For 8 crystals that contain cadmium, we calculated the formation energy and density of states at the Fermi level with PBEsol, using VASP. The results are collected in the following table.

```
crystal	structure	formation energy (eV/atom)	DOS at the Fermi level (states/eV per atom)
Cd3Pd3P2	Pm	-0.2548	0.46
CdCu3O4	Pm	-0.5767	0.62
Cd3Pd3Sb2	Pm	-0.2567	0.40
Cd3SeS2	P-3m1	-0.5062	0.11
CdCu2SnO4	P-3m1	-0.8224	0.36
Cd3Te2Se	P-6m2	-0.2535	0.31
ScCd4	I4/m	-0.1257	0.51
SrCd2Sb2	P-3m1	-0.5003	0.02
```

The highest density of states at the Fermi level in the table belongs to CdCu3O4, with 0.62 states/eV per atom, and the lowest to SrCd2Sb2, with 0.02 states/eV per atom. In this table, the density of states at the Fermi level and the formation energy show no clear relation.